## Table of density and volume per atom for crystals of three elements

The table lists density and volume per atom for 13 crystals of three elements, calculated with PBE in VASP. Mean atomic mass comes from the formula, not from the calculations.

| crystal | structure | density (g/cm³) | volume per atom (Å³) | mean atomic mass (u) |
|---|---|---|---|---|
| NaH2N | Fddd | 1.28 | 12.7 | 9.8 |
| LiFeF4 | Cmmm | 3.36 | 11.4 | 23.1 |
| Y2Mg3Sb4 | P-43m | 3.81 | 35.7 | 82.0 |
| MgCdS2 | P4/mmm | 4.28 | 19.5 | 50.2 |
| BaZn4Si3 | P4/mmm | 5.18 | 19.4 | 60.4 |
| Sn2SeS | Imma | 5.49 | 26.4 | 87.1 |
| AgMo6S8 | R-3 | 5.63 | 18.5 | 62.7 |
| CaPd2Si2 | I4/mmm | 5.80 | 17.7 | 61.8 |
| La2Zr2O7 | Fd-3m | 5.94 | 14.5 | 52.0 |
| ZnNi4O5 | Immm | 6.59 | 9.6 | 38.0 |
| GeSn6Pb9 | R3m | 6.88 | 40.0 | 165.6 |
| GaBiO3 | C2/m | 7.84 | 13.8 | 65.3 |
| LaPtBi | half-Heusler | 10.66 | 28.2 | 181.0 |

GeSn6Pb9 has the largest volume per atom in the table, 40.0 Å³, and ZnNi4O5 the smallest, 9.6 Å³. A larger volume per atom tends to go with a higher mean atomic mass in this set.

MgCdS2 and GaBiO3 go against this: MgCdS2 has the larger volume per atom (19.5 Å³ against 13.8 Å³), yet its mean atomic mass is lower, 50.2 u against 65.3 u. Mean volume per atom: 12.6 Å³ for the 3 entries that contain oxygen, 22.9 Å³ for the rest.

Volumes from PBE tend to come out slightly larger than measured ones, which makes the densities slightly too low.